The values in this table are effective electron mass and band gap for 11 crystals of space group R-3c, calculated in VASP at the r2SCAN level. All structures used here come from an earlier relaxation with PBE. The mean atomic mass is listed for reference. It is fixed by the formula rather than computed.

```
crystal   electron mass (mₑ)  mean atomic mass (u)  band gap (eV)
AlF3                    0.55                 20.99           8.54
Al2O3                   0.38                 20.39           6.76
Y2O3                    0.52                 45.16           5.06
Cs4BaBr6                0.40                104.40           4.89
YGaO3                   0.51                 41.33           4.43
LuYO3                   0.49                 62.37           4.33
LaGaO3                  0.48                 51.33           4.08
GaBiO3                  0.45                 65.34           2.75
AlInO3                  0.29                 37.96           2.58
ScInO3                  0.36                 41.55           2.41
GaInO3                  0.18                 46.51           1.82
```

The band gap is largest for AlF3, with 8.54 eV, and smallest for GaInO3, with 1.82 eV. If you compare effective electron masses and band gaps, the crystals with the larger effective electron masses mostly also have the larger band gaps.

LuYO3 goes against this. Its effective electron mass is larger than that of Al2O3 (0.49 mₑ against 0.38 mₑ), yet its band gap is smaller (4.33 eV against 6.76 eV). Among the crystals, 3 contain indium. Their average band gap is 2.27 eV, against 5.10 eV for the rest of the table.